# Surface energy and mean nearest-neighbour distance of films with (11-20) faces

For 13 films with (11-20) faces, the surface energy and mean nearest-neighbour distance were calculated with EAM in LAMMPS, and the results are collected below.

```
crystal	crystal structure	film	surface energy (J/m²)	mean nearest-neighbour distance (Å)
Al5Ni2(11-20)	R-3m	7.0 Å	1.4	2.51
AgAu(11-20)	R-3m	7.2 Å	1.1	2.75
AuPd(11-20)	R-3m	8.6 Å	1.4	2.70
CoNiPd(11-20)	P3m1	5.2 Å	1.9	2.49
FeCoNi(11-20)	P3m1	4.9 Å	2.0	2.45
Al2NiAg(11-20)	R3m	4.3 Å	1.3	2.62
Ni4PdPt2(11-20)	R3m	5.3 Å	2.1	2.50
FeCo(11-20)	R-3m	3.8 Å	2.0	2.44
CoCu(11-20)	WC type	6.2 Å	2.0	2.47
FeMo2(11-20)	CdI2 type	6.5 Å	2.0	2.61
Al(11-20)	hcp	8.5 Å	0.8	2.68
FePd(11-20)	R-3m	6.8 Å	1.8	2.58
AlCoAg(11-20)	P3m1	4.2 Å	1.4	2.57
```

The largest mean nearest-neighbour distance belongs to AgAu(11-20) (2.75 Å) and the smallest to FeCo(11-20) (2.44 Å). On the whole, the mean nearest-neighbour distance is smaller where the surface energy is higher, although the rule is not strict. FeMo2(11-20) and Al5Ni2(11-20) provide a counterexample. The surface energy of FeMo2(11-20) is higher (2.0 J/m² against 1.4 J/m²), but the mean nearest-neighbour distance of FeMo2(11-20) is larger (2.61 Å against 2.51 Å).